**Calculated bulk modulus and transverse speed of sound for crystals of space group Cm that contain phosphorus**

The table below lists bulk modulus and transverse speed of sound for 9 crystals of space group Cm that contain phosphorus. All values are calculated, using PET-OMAD-S in UPET.

\begin{tabular}{lrr}
\hline
crystal & bulk modulus (GPa) & transverse speed of sound (km/s) \\
\hline
In4Sb3P & 45.80 & 1.87 \\
Ca2As5P & 47.46 & 2.47 \\
AlGaIn2As3P & 61.63 & 2.49 \\
Ga4SbAsP2 & 65.72 & 2.77 \\
Al5Ga3As4P4 & 66.39 & 3.06 \\
Ga4InAs2P3 & 68.99 & 2.78 \\
Al2InAsP2 & 71.67 & 3.07 \\
Al5BP6 & 88.98 & 4.38 \\
Al2B3P4N & 99.18 & 3.24 \\
\hline
\end{tabular}

Al5BP6 has the highest transverse speed of sound, at 4.38 km/s. In4Sb3P has the lowest, at 1.87 km/s. If you sort by bulk modulus, the transverse speed of sound mostly rises along with it. A higher bulk modulus tends to mean a higher transverse speed of sound. Compare Ga4InAs2P3 with Al5Ga3As4P4. Ga4InAs2P3 has a higher bulk modulus (68.99 GPa against 66.39 GPa). Its transverse speed of sound, though, is lower: 2.78 km/s against 3.06 km/s. Of these crystals, 5 contain aluminium. Their mean transverse speed of sound is 3.25 km/s, against 2.47 km/s for the rest.